# Computed formation energy and mean nearest-neighbour distance for a set of crystals of two elements

For 14 crystals of two elements, the formation energy and mean nearest-neighbour distance were calculated with SevenNet-l3i5 in SevenNet. The values are given below. Mean atomic masses are taken from the formulas, not from the calculations.

| crystal | formation energy (eV/atom) | mean nearest-neighbour distance (Å) | mean atomic mass (u) |
|---|---|---|---|
| TaNb (R-3m) | 0.16 | 2.86 | 136.93 |
| TaIr3 (Cu3Au type) | -0.69 | 2.78 | 189.40 |
| InP (rock salt) | 0.00 | 2.77 | 72.90 |
| CuRu (WC type) | 0.30 | 2.66 | 82.31 |
| FeMo (R-3m) | 0.24 | 2.62 | 75.90 |
| Al2Mo (CdI2 type) | -0.22 | 2.61 | 49.97 |
| Nb6Fe7 (R-3m) | -0.17 | 2.58 | 72.95 |
| Cr3Ga (Pm-3n) | -0.11 | 2.37 | 56.43 |
| BeNi (CsCl type) | -0.50 | 2.26 | 33.85 |
| NbN (P6_3/mmc) | -0.91 | 2.23 | 53.46 |
| SiC (R3m) | -0.27 | 1.90 | 20.05 |
| SiC (Pmm2) | 0.49 | 1.84 | 20.05 |
| SiO2 (P6_322) | -2.80 | 1.62 | 20.03 |
| SiO2 (I4/mmm) | -2.79 | 1.62 | 20.03 |

Crystals with a higher mean atomic mass mostly have a larger mean nearest-neighbour distance as well. An exception is FeMo: its mean atomic mass is higher than that of InP (75.90 u against 72.90 u), yet its mean nearest-neighbour distance is smaller (2.62 Å against 2.77 Å).